**Films that contain aluminium and their calculated work function and density of states near the Fermi level**

The work function and density of states near the Fermi level of 10 films that contain aluminium were calculated with vdW-DF-cx, using SIESTA 5.4.2, and are collected in the table. The crystal structures had been relaxed beforehand with PBEsol.

\begin{tabular}{lrrrr}
\hline
crystal & crystal structure & film & work function (eV) & DOS within 0.2 eV of the Fermi level (states/eV per atom) \\
\hline
AlCu(11-20) & WC type & 9.7 Å & 3.959 & 0.28 \\
Al2Ni(100) & Immm & 7.8 Å & 4.392 & 0.32 \\
Al2NiRu(110) & P4/mmm & 6.3 Å & 4.709 & 0.48 \\
Al4Ni3(001) & C2/m & 13.6 Å & 4.226 & 0.50 \\
Al3Pt2(10-10) & P-3m1 & 3.6 Å & 4.460 & 0.53 \\
La5Zn2Al3Ge5(110) & – & 8 Å, Zn at the surface & 3.011 & 0.56 \\
TiAlCo2(110) & P4/mmm & 6.2 Å & 4.414 & 0.58 \\
Al3Ni(11-20) & R-3m & 4.2 Å & 4.224 & 0.64 \\
Ti4Al6Rh5Ru5(110) & – & 10 Å, Ti at the surface & 4.498 & 0.65 \\
TiAl2(111) & fluorite & 17.8 Å & 4.237 & 0.84 \\
\hline
\end{tabular}

The table reveals no consistent connection between density of states near the Fermi level and work function. A mean density of states near the Fermi level of 0.69 states/eV per atom is found for the 3 crystals that contain titanium, against 0.47 states/eV per atom for the rest.